## Surface energy and work function in a set of films with (10-10) faces

Calculations with PBEsol in VASP provide the surface energy and work function of 16 films with (10-10) faces, which are given in the table below.

```json
[
  {"crystal": "ScHf5(10-10)", "crystal structure": "P-62m", "film": "19.1 Å", "surface energy (J/m²)": 2.154, "work function (eV)": 3.3},
  {"crystal": "Nb2C(10-10)", "crystal structure": "CdI2 type", "film": "5.4 Å", "surface energy (J/m²)": 3.339, "work function (eV)": 3.4},
  {"crystal": "Mg5Pb(10-10)", "crystal structure": "P-62m", "film": "9.6 Å", "surface energy (J/m²)": 0.785, "work function (eV)": 3.5},
  {"crystal": "LuS(10-10)", "crystal structure": "NiAs type", "film": "18.8 Å", "surface energy (J/m²)": 1.058, "work function (eV)": 3.7},
  {"crystal": "NbN(10-10)", "crystal structure": "NiAs type", "film": "10.2 Å", "surface energy (J/m²)": 2.585, "work function (eV)": 3.8},
  {"crystal": "RhPb(10-10)", "crystal structure": "P6/mmm", "film": "18.0 Å", "surface energy (J/m²)": 1.055, "work function (eV)": 4.1},
  {"crystal": "In(10-10)", "crystal structure": "hcp", "film": "8.7 Å", "surface energy (J/m²)": 0.424, "work function (eV)": 4.1},
  {"crystal": "HfTi2N3(10-10)", "crystal structure": "P-3m1", "film": "10.6 Å", "surface energy (J/m²)": 2.884, "work function (eV)": 4.1},
  {"crystal": "NiBi(10-10)", "crystal structure": "NiAs type", "film": "14.2 Å", "surface energy (J/m²)": 0.860, "work function (eV)": 4.2},
  {"crystal": "FeSn(10-10)", "crystal structure": "P6/mmm", "film": "16.5 Å", "surface energy (J/m²)": 1.352, "work function (eV)": 4.4},
  {"crystal": "TaCo2(10-10)", "crystal structure": "P6_3/mmc", "film": "8.1 Å", "surface energy (J/m²)": 3.114, "work function (eV)": 4.4},
  {"crystal": "MoB2(10-10)", "crystal structure": "P6_3/mmc", "film": "10.1 Å", "surface energy (J/m²)": 3.078, "work function (eV)": 4.5},
  {"crystal": "CoTe(10-10)", "crystal structure": "NiAs type", "film": "13.3 Å", "surface energy (J/m²)": 0.701, "work function (eV)": 4.6},
  {"crystal": "CoAg(10-10)", "crystal structure": "R-3m", "film": "4.6 Å", "surface energy (J/m²)": 1.381, "work function (eV)": 4.6},
  {"crystal": "TaMo3N4(10-10)", "crystal structure": "P-3m1", "film": "12.3 Å", "surface energy (J/m²)": 2.329, "work function (eV)": 4.7},
  {"crystal": "NiSe(10-10)", "crystal structure": "NiAs type", "film": "12.7 Å", "surface energy (J/m²)": 0.659, "work function (eV)": 5.1}
]
```

The work function ranges from 3.3 eV for ScHf5(10-10) to 5.1 eV for NiSe(10-10). Sorting the crystals by work function gives no recognizable order in the surface energy. The 3 crystals that contain cobalt have a mean work function of 4.5 eV, while the others have one of 4.1 eV.